Crystals of three elements: minimum direct gaps

Below are calculated minimum direct gaps for 11 crystals of three elements. Method: rSCAN, program: VASP. These runs start from structures that r2SCAN had already relaxed. The mean atomic mass is simply taken from each formula and isn't part of the calculated results.

```
crystal	mean atomic mass (u)	minimum direct gap (eV)
TiSi4C5 (Imm2)	22.03	1.54
TiSiC2 (P3m1)	24.99	1.54
AlInO3 (Cm)	37.96	2.43
InBN2 (R3m)	38.41	1.17
Mg4Ta2O9 (P-3c1)	40.21	4.77
HfGeO4 (P6_3mc)	52.52	5.15
LuVS4 (I4_1/amd)	59.03	0.89
AgReO4 (I4_1/a)	59.68	2.34
LaSO (Cmce)	62.32	2.37
TiPbN2 (P4/nmm)	70.77	0.87
Cs3BiCl6 (Fm-3m)	82.04	4.39
```

Within this table, knowing the mean atomic mass doesn't help much in guessing the minimum direct gap. The minimum direct gap runs from 0.87 eV for TiPbN2 up to 5.15 eV for HfGeO4. Splitting the table: 5 crystals contain oxygen, and their mean minimum direct gap is 3.41 eV, against 1.73 eV for the remaining ones.